The table lists the density of states near the Fermi level, volume per atom and lattice parameter c of 8 crystals of space group Cmmm, calculated with WC in Quantum ESPRESSO 7.5. Unlike the other columns, the mean atomic mass was derived from the formula.

\begin{tabular}{lrrrr}
\hline
crystal & mean atomic mass (u) & DOS within 0.2 eV of the Fermi level (states/eV per atom) & volume per atom (Å³) & c (Å) \\
\hline
NbCoO4 & 35.97 & 0.3 & 10.10 & 2.98 \\
Al3Cu & 36.12 & 0.3 & 14.67 & 2.78 \\
Al3Ag & 47.20 & 0.4 & 16.35 & 2.86 \\
TiAl3 & 32.20 & 0.5 & 15.91 & 2.84 \\
TiSi & 37.98 & 0.5 & 14.22 & 3.79 \\
Y3ZrN4 & 51.75 & 0.1 & 13.57 & 3.37 \\
Y3HfN4 & 62.65 & 0.1 & 13.44 & 3.35 \\
Y3TiN4 & 46.33 & 0.2 & 12.91 & 3.32 \\
\hline
\end{tabular}

The mean atomic mass is almost equal for Al3Ag and Y3TiN4, at 47.20 u and 46.33 u. The density of states near the Fermi level, in contrast, is 0.4 states/eV per atom for Al3Ag and 0.2 states/eV per atom for Y3TiN4. Crystals with a higher mean atomic mass tend to have a lower density of states near the Fermi level, although not without exception. Compared with NbCoO4, TiSi has a higher mean atomic mass (37.98 u against 35.97 u) and nevertheless a higher density of states near the Fermi level (0.5 states/eV per atom against 0.3 states/eV per atom). For the 3 crystals that contain nitrogen, the mean density of states near the Fermi level is 0.1 states/eV per atom. For the remaining crystals it is 0.4 states/eV per atom.